This entry lists 9 crystals that contain copper together with their Fermi velocity and density of states near the Fermi level, which I obtained from PBE calculations in FLEUR MaX-R8.1. The geometries come from an earlier relaxation with PBEsol. Unlike the other columns, the mean atomic mass needs no calculation, since the formula fixes it.

\begin{tabular}{lrrrr}
\hline
crystal & structure & mean Fermi velocity (×10⁵ m/s) & mean atomic mass (u) & DOS within 0.2 eV of the Fermi level (states/eV per atom) \\
\hline
AlCuIr & P3m1 & 5.6 & 94.2 & 0.44 \\
Al2CoCu & Heusler & 5.5 & 44.1 & 0.52 \\
In2CoCu & Heusler & 5.5 & 88.0 & 0.59 \\
MgZn2Cu & Heusler & 12.3 & 54.7 & 0.23 \\
Ta2CuRu & I4/mmm & 4.8 & 131.6 & 0.71 \\
HfCu & CsCl type & 2.6 & 121.0 & 1.45 \\
CuPt2 & CdI2 type & 4.6 & 151.2 & 0.98 \\
Ga2CoCu & Heusler & 5.7 & 65.5 & 0.52 \\
NiCu2Ir & Cm & 2.4 & 94.5 & 1.07 \\
\hline
\end{tabular}

In this set the Fermi velocity is lowest for NiCu2Ir (2.4 ×10⁵ m/s) and highest for MgZn2Cu (12.3 ×10⁵ m/s). On the whole, the density of states near the Fermi level is lower where the Fermi velocity is higher. HfCu does not fit this: its Fermi velocity is higher than that of NiCu2Ir (2.6 ×10⁵ m/s against 2.4 ×10⁵ m/s), yet its density of states near the Fermi level is higher (1.45 states/eV per atom against 1.07 states/eV per atom). Down the group, in Al2CoCu 5.5 ×10⁵ m/s, Ga2CoCu 5.7 ×10⁵ m/s, In2CoCu 5.5 ×10⁵ m/s, the Fermi velocity changes direction along the way.